Crystals of three elements: transverse speed of sound and longitudinal speed of sound

The transverse speed of sound and longitudinal speed of sound given here for 9 crystals of three elements came from PET-OMat-S calculations run in UPET. The mean atomic mass was worked out from the formula and was not part of the computed results.

| crystal | structure | transverse speed of sound (km/s) | longitudinal speed of sound (km/s) | mean atomic mass (u) |
|---|---|---|---|---|
| Hf2Si3Ge | C2 | 3.18 | 5.325 | 85.64 |
| K3NaH4 | Pmmm | 2.83 | 4.631 | 18.04 |
| TaSiC2 | Pm | 3.04 | 6.110 | 58.26 |
| TaNbSb2 | Cm | 2.48 | 4.617 | 129.34 |
| CoW4P | P4/mcc | 2.48 | 5.051 | 137.54 |
| CoNi2Pd | I-4m2 | 2.87 | 5.344 | 70.68 |
| Al5NiCu | R3m | 2.62 | 5.708 | 36.74 |
| Al3Cu2Sn | Fmm2 | 2.23 | 4.539 | 54.46 |
| Nd2Zn3Tl3 | Pmmm | 1.53 | 2.916 | 137.22 |

The longitudinal speed of sound ranged from 2.916 km/s for Nd2Zn3Tl3 to 6.110 km/s for TaSiC2. In most pairs of crystals, the one with the higher longitudinal speed of sound also had the higher transverse speed of sound. Al5NiCu and Hf2Si3Ge did not fit this. The longitudinal speed of sound of Al5NiCu was higher (5.708 km/s against 5.325 km/s), but its transverse speed of sound, 2.62 km/s, was lower than the 3.18 km/s of Hf2Si3Ge.